**Crystals that contain antimony: calculated mean nearest-neighbour distance, heat capacity at 300 K and longitudinal speed of sound**

For 14 crystals that contain antimony, the mean nearest-neighbour distance, heat capacity at 300 K and longitudinal speed of sound were calculated with PET-OMAD-S using UPET 0.3.1, and the results are given below.

```
crystal         structure  mean nearest-neighbour distance (Å)  isobaric heat capacity at 300 K (J/(K·mol of atoms))  longitudinal speed of sound (km/s)
SrCd2Sb2            P-3m1                                 2.96                                                  25.0                                3.16
Mg4Ag4Bi3Sb         P-43m                                 2.84                                                  25.0                                3.19
NiSb            NiAs type                                 2.57                                                  24.6                                4.56
Mg3Sb2              P-3m1                                 2.87                                                  24.4                                4.16
Mg4Cu4SnSb3         P-43m                                 2.66                                                  24.3                                4.52
K2Mg2SbP             Imma                                 2.95                                                  24.2                                4.08
Ga2InSb3            I-4m2                                 2.68                                                  24.1                                3.66
ScPtSb       half-Heusler                                 2.73                                                  23.9                                4.35
Ga2SbP              P-4m2                                 2.46                                                  23.1                                4.59
Al3GaSb4            I-42m                                 2.65                                                  23.1                                4.33
Al3SbAs2            I-4m2                                 2.51                                                  22.4                                5.14
Al4SbAs3            P-43m                                 2.50                                                  22.4                                5.28
In4SbN3             P-43m                                 2.29                                                  21.8                                4.50
AlBSbN                R3m                                 1.84                                                  18.2                                6.57
```

Crystals with a larger mean nearest-neighbour distance mostly have a lower longitudinal speed of sound, though not without exception. Against this tendency, Al3SbAs2 combines a larger mean nearest-neighbour distance than In4SbN3 (2.51 Å against 2.29 Å) with a longitudinal speed of sound that is higher (5.14 km/s against 4.50 km/s). Another counterexample is found in Mg3Sb2 and Ga2InSb3. With 2.87 Å, Mg3Sb2 has a larger mean nearest-neighbour distance than Ga2InSb3 with 2.68 Å, while its longitudinal speed of sound (4.16 km/s) is higher than that of Ga2InSb3 (3.66 km/s). The 4 crystals that contain aluminium have a mean longitudinal speed of sound of 5.33 km/s, the others a mean of 4.08 km/s. The highest longitudinal speed of sound in the table belongs to AlBSbN (6.57 km/s), the lowest to SrCd2Sb2 (3.16 km/s).